**Log entry, zinc vacancies: maximum shift of a host atom, maximum atomic spin moment, outward shift of the neighbours and defect formation energy**

We ran r2SCAN calculations in the unnamed code on 8 zinc vacancies and collected their maximum shift of a host atom, maximum atomic spin moment, outward shift of the neighbours and defect formation energy in the table below.

```
crystal    crystal structure                                      defect  max. shift of a host atom (Å)  max. spin moment of an atom (μB)  mean outward shift of neighbours (Å)  defect formation energy (eV)
MgZn3F8                 Immm  Zn vacancy (site 1 of 2), cell of 35 atoms                            0.2                             0.229                                  0.13                          8.98
Mg2ZnCdO4               P3m1                Zn vacancy, cell of 31 atoms                            0.2                             0.471                                  0.18                          6.22
Zn2CdO3               P6_3mc  Zn vacancy (site 1 of 2), cell of 47 atoms                            0.2                             0.394                                  0.19                          5.92
Mg3ZnO4                 Cmmm                Zn vacancy, cell of 31 atoms                            0.1                             0.217                                  0.11                          5.86
RbZnF3      cubic perovskite                Zn vacancy, cell of 34 atoms                            0.3                             0.117                                  0.27                          7.65
Zn3TeO6                   R3  Zn vacancy (site 1 of 3), cell of 39 atoms                            0.2                             0.255                                  0.13                          6.19
MgZnSiO4                Imma                Zn vacancy, cell of 27 atoms                            0.1                             0.202                                  0.09                          5.36
MgZnO2                  P3m1  Zn vacancy (site 3 of 3), cell of 47 atoms                            0.1                             0.276                                  0.11                          5.41
```

We see no clear connection between the outward shift of the neighbours and the maximum atomic spin moment in these crystals.

The defects are neutral, and their energies are for atoms exchanged with the pure elements.